Density and mean nearest-neighbour distance of crystals of space group Imm2

For 10 crystals of space group Imm2, we collect here the density and mean nearest-neighbour distance as obtained from MACE-MPA-0+D3(BJ) calculations carried out in MACE. The mean atomic mass simply reflects the formula of each crystal and is not a calculated result.

| crystal | mean atomic mass (u) | density (g/cm³) | mean nearest-neighbour distance (Å) |
|---|---|---|---|
| In3SbAsP | 95.4 | 5.35 | 2.65 |
| AlIn4As5 | 86.1 | 5.22 | 2.57 |
| Al2InSbAs2 | 73.4 | 4.66 | 2.52 |
| ScPb2SbO6 | 67.7 | 8.19 | 2.10 |
| ScSn2BiO6 | 58.7 | 6.37 | 2.08 |
| Al2GaAs3 | 58.1 | 4.23 | 2.45 |
| LaYAl2O6 | 37.8 | 5.91 | 1.99 |
| MgAl2Ga2CdO8 | 32.7 | 5.12 | 1.96 |
| CaSc2TiO6 | 27.4 | 3.72 | 1.97 |
| NaNO2 | 17.2 | 2.15 | 1.57 |

A higher mean atomic mass generally goes along with a larger mean nearest-neighbour distance in this set. Not every pair follows this pattern. Although ScPb2SbO6 has a higher mean atomic mass than Al2GaAs3, 67.7 u versus 58.1 u, its mean nearest-neighbour distance of 2.10 Å is smaller than that of Al2GaAs3, which is 2.45 Å. At one end of the range stands In3SbAsP, with a mean nearest-neighbour distance of 2.65 Å, and at the other NaNO2, with 1.57 Å.